Mean nearest-neighbour distance and effective electron mass in crystals of space group P-1, computed values

This table holds the mean nearest-neighbour distance and effective electron mass of 9 crystals of space group P-1. The numbers come from PBEsol calculations run in GPAW.

| crystal | mean nearest-neighbour distance (Å) | electron mass (mₑ) |
|---|---|---|
| K2SnSe3 | 2.787 | 0.3 |
| Tl2SnSe3 | 2.729 | 0.3 |
| Na2SnSe3 | 2.651 | 0.2 |
| Zr2HfSnO8 | 2.076 | 0.5 |
| Na4TeO5 | 2.087 | 0.4 |
| Cs2SiTe4 | 2.867 | 0.7 |
| CaC2 | 1.689 | 0.4 |
| KMoS2 | 2.542 | 0.6 |
| PdPtSe2S2 | 2.297 | 0.6 |

Knowing the effective electron mass of a crystal in this table does not help you guess its mean nearest-neighbour distance. The mean nearest-neighbour distance is largest for Cs2SiTe4 (2.867 Å) and smallest for CaC2 (1.689 Å).